The following values of density, volume per atom and formation energy were computed for 13 crystals of space group Immm that contain oxygen. All calculations were performed with r2SCAN in the unnamed plane-wave code.

<table>
<tr><th>crystal</th><th>density (g/cm³)</th><th>volume per atom (Å³)</th><th>formation energy (eV/atom)</th></tr>
<tr><td>Zr4NbO10</td><td>6.31</td><td>10.84</td><td>−3.45</td></tr>
<tr><td>Hf3SnO8</td><td>8.68</td><td>12.47</td><td>−3.27</td></tr>
<tr><td>Zr3SnO8</td><td>5.67</td><td>12.70</td><td>−3.21</td></tr>
<tr><td>Ti3WO8</td><td>5.90</td><td>10.68</td><td>−2.98</td></tr>
<tr><td>Ti3SnO8</td><td>4.98</td><td>10.84</td><td>−2.93</td></tr>
<tr><td>HfSi3O8</td><td>5.99</td><td>9.02</td><td>−2.92</td></tr>
<tr><td>Lu2WMoO8</td><td>8.30</td><td>12.63</td><td>−2.84</td></tr>
<tr><td>ZrTiGe2O8</td><td>5.43</td><td>10.51</td><td>−2.60</td></tr>
<tr><td>TiSn3O8</td><td>6.30</td><td>11.68</td><td>−2.21</td></tr>
<tr><td>Mg2TaO3</td><td>7.73</td><td>9.94</td><td>−2.18</td></tr>
<tr><td>NbVIr2O8</td><td>8.41</td><td>10.79</td><td>−1.85</td></tr>
<tr><td>Ir3SiO8</td><td>10.19</td><td>9.95</td><td>−1.35</td></tr>
<tr><td>KNaBi8I2O12</td><td>5.88</td><td>25.65</td><td>−1.17</td></tr>
</table>

The highest density in the table is found for Ir3SiO8, at 10.19 g/cm³, and the lowest density for Ti3SnO8, at 4.98 g/cm³. For the crystals listed here, the formation energy cannot be predicted from the density in any clear way.